Table of films that contain nitrogen with ionisation energy, minimum direct gap and electron affinity

The following table holds calculated ionisation energy, minimum direct gap and electron affinity for 11 films that contain nitrogen. VASP 6.6.1 was used with optB86b-vdW for all of them. Before these calculations, all structures were relaxed with PBEsol.

| crystal | crystal structure | film | ionisation energy (eV) | minimum direct gap (eV) | electron affinity (eV) |
|---|---|---|---|---|---|
| NaN3(100) | C2/m | 17.7 Å | 5.641 | 4.07 | 1.6 |
| BaCSNCl(010) | P2_1/m | 9.1 Å | 5.818 | 4.06 | 1.9 |
| AlGa2N3(11-20) | P3m1 | 9.5 Å | 5.904 | 1.90 | 4.0 |
| GaInAsN(11-20) | P3m1 | 3.7 Å | 5.438 | 1.77 | 3.7 |
| Zn7Al7P5S7N2(11-20) | – | 13 Å, N at the surface | 5.522 | 1.76 | 3.8 |
| Al6AsP4N(100) | – | 8 Å, N at the surface | 5.413 | 1.62 | 4.1 |
| GaN(110) | zinc blende | 15.9 Å | 5.973 | 1.57 | 4.4 |
| Ge2SiN4(010) | P2_1/m | 7.6 Å | 6.084 | 0.93 | 5.2 |
| Ga3InN4(010) | Cm | 4.9 Å | 5.622 | 0.84 | 4.8 |
| ScInN2(001) | I4_1/amd | 9.1 Å | 3.983 | 0.81 | 3.8 |
| GaAgBrN(11-20) | R3m | 10.0 Å | 6.351 | 0.71 | 5.6 |

The electron affinity and the minimum direct gap tend to move in opposite directions. There may be exceptions. Not every pair follows the trend. For GaN(110), the electron affinity is 4.4 eV and the minimum direct gap is 1.57 eV. For ScInN2(001), they are 3.8 eV and 0.81 eV. So GaN(110) has the larger electron affinity but the larger minimum direct gap. NaN3(100) has the largest minimum direct gap, with 4.07 eV. GaAgBrN(11-20) has the smallest, with 0.71 eV.